# Results for crystals of space group C222: volume per atom and formation energy

VASP 6.6.1 was used to calculate volume per atom and formation energy at the PBEsol level for 7 crystals of space group C222, and the table reports the values obtained. The mean atomic mass is not a calculated result. It follows directly from the chemical formula.

| crystal | volume per atom (Å³) | formation energy (eV/atom) | mean atomic mass (u) |
|---|---|---|---|
| Zn2CdTe3 | 26.8 | -0.28 | 104.33 |
| Sc2GeSnSb2Te8 | 30.4 | -0.42 | 110.40 |
| Al6AsP5 | 20.9 | -0.55 | 32.64 |
| Ti3TaSi8 | 13.9 | -0.65 | 45.77 |
| Ti2TaSi6 | 14.0 | -0.65 | 49.47 |
| HfVIr2O8 | 12.2 | -1.77 | 61.82 |
| Ti2Al4W3 | 15.5 | 0.03 | 83.91 |

Formation energy ranges from -1.77 eV/atom for HfVIr2O8 to 0.03 eV/atom for Ti2Al4W3. The data show a tendency for a larger volume per atom to go with a higher formation energy. The tendency does not hold for Sc2GeSnSb2Te8 compared with Ti2Al4W3. Although the volume per atom of Sc2GeSnSb2Te8 is larger (30.4 Å³ against 15.5 Å³), its formation energy, -0.42 eV/atom, is lower than the 0.03 eV/atom of Ti2Al4W3.